# Band gaps of crystals of space group F-43m that contain oxygen: calculated values

The table lists the band gaps of 11 crystals of space group F-43m that contain oxygen, as calculated at the PBE level with GPAW. The calculations were based on structures relaxed in advance with PBEsol. The mean atomic mass was determined from the formula of each crystal, not from the calculations.

| crystal | mean atomic mass (u) | band gap (eV) |
|---|---|---|
| MgZnIn4O8 | 48.35 | 1.663 |
| KLaHfPbO6 | 65.97 | 2.725 |
| KLaHfTiO6 | 50.04 | 2.458 |
| TiNi4GeO8 | 34.52 | 0.685 |
| BaSrHfPbO6 | 70.66 | 2.610 |
| BaSrTiNbO6 | 46.17 | 0.000 |
| CaTaVO6 | 40.88 | 0.668 |
| RbNaTa4O12 | 56.90 | 0.000 |
| SiGeO4 | 27.45 | 4.279 |
| BaLaPbPO6 | 61.04 | 2.869 |
| MgAl4CdO8 | 26.62 | 3.647 |

From the values obtained, no clear connection between the band gap and the mean atomic mass is found. For the 3 entries that contain titanium, the band gap averages 1.048 eV. The remaining entries average 2.308 eV. Band gaps calculated with PBE are usually smaller than measured ones.